For 10 crystals that contain selenium, the effective hole mass, elastic constant C44 and minimum direct gap were calculated with PBE, using SIESTA, and are collected in the table that follows.

```
crystal             hole mass (mₑ)  C44 (GPa)  minimum direct gap (eV)
Cd6SeS5 (P3m1)               0.384       14.3                    0.800
Zn4SeS3 (P-43m)              0.338       37.2                    1.925
CdSe (zinc blende)           0.160       19.8                    0.604
Zn4CdSe4S (R3m)              0.349       16.5                    0.850
Zn4TeSeS2 (P3m1)             0.293       19.0                    0.411
Mg3Te2Se (P6_3mc)            0.639       10.3                    2.002
Zn3Te2Se (P6_3mc)            0.236       18.8                    0.812
Cd4SeS3 (P-43m)              0.265       22.9                    1.003
CaHgGeSe3 (P-6)              0.703        3.1                    1.020
Mg3Zn2CdSe6 (P3m1)           0.466       15.8                    1.299
```

The highest elastic constant C44 in the table belongs to Zn4SeS3 (37.2 GPa), the lowest to CaHgGeSe3 (3.1 GPa). A general tendency may be observed here: the higher the elastic constant C44, the smaller, as a rule, the effective hole mass. The tendency does not hold in every case. Compare Zn4SeS3 and Zn3Te2Se: the former has the higher elastic constant C44 (37.2 GPa against 18.8 GPa), but its effective hole mass is larger (0.338 mₑ against 0.236 mₑ). The 5 crystals that contain sulfur have a mean elastic constant C44 of 22.0 GPa, the others one of 13.6 GPa.